### Table of band gaps for crystals that contain niobium

The table lists the band gaps of 8 crystals that contain niobium, as calculated with M11-L in VASP. All structures had been relaxed with r2SCAN before the values were calculated. Mean atomic masses are taken from the chemical formula and are not results of the calculations.

| crystal | structure | band gap (eV) | mean atomic mass (u) |
|---|---|---|---|
| KLiNb2O6 | R3m | 3.0 | 32.78 |
| KNaNb2O6 | R3m | 2.7 | 34.39 |
| RbKNb2O6 | R3m | 2.8 | 40.64 |
| CsKNb2O6 | R3m | 3.2 | 45.38 |
| NbS | I4_1md | 0.0 | 62.48 |
| NbMo | Cmmm | 0.0 | 94.43 |
| NbMo | CsCl type | 0.0 | 94.43 |
| NbMo | R-3m | 0.0 | 94.43 |

Crystals with a larger band gap tend to have a lower mean atomic mass. An exception is CsKNb2O6: its band gap is larger than that of KNaNb2O6 (3.2 eV against 2.7 eV), yet its mean atomic mass is higher (45.38 u against 34.39 u). Averaged over the 4 crystals that contain potassium, the band gap is 2.9 eV. Over the other crystals it is 0.0 eV.